For 8 films that contain sodium, the surface energy and density of states near the Fermi level were calculated with PBE in Quantum ESPRESSO 7.5 and collected in the table below.

| crystal | crystal structure | film | surface energy (J/m²) | DOS within 0.2 eV of the Fermi level (states/eV per atom) |
|---|---|---|---|---|
| NaTiO2(11-20) | R-3m | 6.0 Å | 1.083 | 0.5 |
| NaFeO2(11-20) | R-3m | 7.6 Å | 0.657 | 0.3 |
| NaIn(001) | Fd-3m | 7.4 Å | 0.434 | 0.6 |
| NaHg2(10-10) | P6/mmm | 9.0 Å | 0.351 | 0.4 |
| Na2SeO(110) | P4/mmm | 4.1 Å | 0.333 | 1.0 |
| NaLiGaH2(110) | I4mm | 4.3 Å | 0.316 | 0.2 |
| NaTl(110) | CsCl type | 10.9 Å | 0.262 | 0.6 |
| NaHg(001) | Cmcm | 8.0 Å | 0.259 | 0.4 |

The density of states near the Fermi level was highest for Na2SeO(110) and lowest for NaLiGaH2(110), with values of 1.0 states/eV per atom and 0.2 states/eV per atom. In this set, the surface energy did not follow the density of states near the Fermi level in any clear way.